The table below lists the density of states near the Fermi level, net spin moment per atom and degree of spin polarisation near the Fermi level of 10 crystals that contain zirconium, calculated with PBE in SIESTA. All calculations use structures relaxed beforehand with PBEsol.

```
crystal              DOS within 0.2 eV of the Fermi level (states/eV per atom)  net moment per atom (μB)  degree of spin polarisation (%)
Sr2ZrRuO6 (I4/m)                                                           0.3                     0.200                            97.09
SrZrFe2O6 (Imm2)                                                           0.6                     0.632                            60.76
Zr2VCN2 (I4mm)                                                             0.6                     0.200                            47.54
ZrTi2PbO6 (I-42m)                                                          0.5                     0.153                            40.87
ZrMn2 (cubic Laves)                                                        1.0                     0.480                            40.08
La2ZrCoO6 (P4/mmm)                                                         0.1                     0.096                            36.40
Zr2VN3 (Immm)                                                              0.4                     0.245                            27.44
ZrVCo4Si4 (C2/m)                                                           0.6                     0.095                            11.47
ZrCoNiSi2 (I-4m2)                                                          0.6                     0.142                            11.20
ZrCoGe2 (Pmc2_1)                                                           0.6                     0.035                             8.53
```

In general, a larger net spin moment per atom goes with a higher degree of spin polarisation near the Fermi level in this table, though not in every case. Compared with ZrTi2PbO6, Zr2VN3 has the larger net spin moment per atom (0.245 μB against 0.153 μB), but its degree of spin polarisation near the Fermi level, 27.44 %, is lower than the 40.87 % of ZrTi2PbO6. A mean degree of spin polarisation near the Fermi level of 16.90 % holds for the 4 crystals that contain cobalt, against 52.30 % for all others.